For 12 crystals that contain molybdenum, the table gives the minimum direct gap, effective hole mass and mean nearest-neighbour distance. These are calculated values, obtained with PBE+D3(BJ) in VASP 6.6.1. The mean atomic mass is not a result of the calculations. It follows directly from the formula.

```
crystal,structure,mean atomic mass (u),minimum direct gap (eV),hole mass (mₑ),mean nearest-neighbour distance (Å)
Mo4Te6SeS,Pm,105,0.70,1.34,2.62
Mo4Te3Se5,Cm,97,0.93,1.22,2.57
Mo2TeS3,P3m1,69,0.98,0.92,2.46
MoTeSe,Pm,101,1.08,1.30,2.62
Mo2Se3S,P2_1/m,77,1.11,0.93,2.46
Mo4Se7S,Cm,81,1.14,0.90,2.49
WMo3Se8,Imm2,92,1.15,0.93,2.53
Mo3Te2Se3S,Cm,90,1.18,1.16,2.52
WMoSe4,C2/m,99,1.20,0.91,2.53
Mo4SeS7,Cm,57,1.38,0.73,2.41
TaReMo2S8,Pmm2,68,1.40,0.72,2.40
WMo2S6,P3m1,63,1.56,0.67,2.40
```

There is a tendency for the effective hole mass and the mean nearest-neighbour distance to rise together, so a larger effective hole mass usually comes with a larger mean nearest-neighbour distance. One exception is Mo2Se3S, with an effective hole mass of 0.93 mₑ and a mean nearest-neighbour distance of 2.46 Å, compared with WMoSe4, with an effective hole mass of 0.91 mₑ and a mean nearest-neighbour distance of 2.53 Å. Its effective hole mass is larger, but its mean nearest-neighbour distance is smaller. The effective hole mass is largest for Mo4Te6SeS, with 1.34 mₑ, and smallest for WMo2S6, with 0.67 mₑ. The mean effective hole mass is 1.19 mₑ for the 5 crystals that contain tellurium and 0.83 mₑ for all others.